Here 14 crystals of space group Cm appear with their band gap, density, mean nearest-neighbour distance and lattice parameter c, each computed with r2SCAN+D4 using VASP.

```
crystal        band gap (eV)  density (g/cm³)  mean nearest-neighbour distance (Å)  c (Å)
Au5PS4Cl2               1.62            7.497                               2.2151  7.484
GaSb3Te2Se4             0.33            5.907                               2.7284  7.184
GaSb3Te2Se2S2           0.55            5.497                               2.6463  7.334
GaSb3Te2S4              0.83            5.148                               2.5868  7.381
MgCd2Te2Se              1.57            5.040                               2.6692  6.331
Mg3Cd3Te5Se             1.99            4.734                               2.7140  7.419
Al5InAs5P               1.53            3.937                               2.4418  8.055
Al5SbAs5P               0.37            3.930                               2.4441  7.985
Si2Te3S                 0.96            3.890                               2.3345  6.484
Al4SbN3                 0.00            3.847                               1.9642  6.428
Al5GaAs5P               1.72            3.803                               2.4208  7.949
Al4AsN3                 0.00            3.625                               1.9645  5.735
Al4PN3                  0.82            3.015                               1.9519  5.682
Si2TeS3                 2.20            2.756                               2.1961  5.638
```

Nearly equal lattice parameters c, 7.381 Å for GaSb3Te2S4 and 7.419 Å for Mg3Cd3Te5Se, come with band gaps that differ clearly, 0.83 eV and 1.99 eV. Across these crystals, the band gap does not follow the lattice parameter c in any clear way. Crystals that contain nitrogen (3 of them) reach a mean band gap of 0.27 eV, against 1.24 eV for the rest. Calculations of this kind do not show whether all of these crystals can be made, and some of them exist only on paper.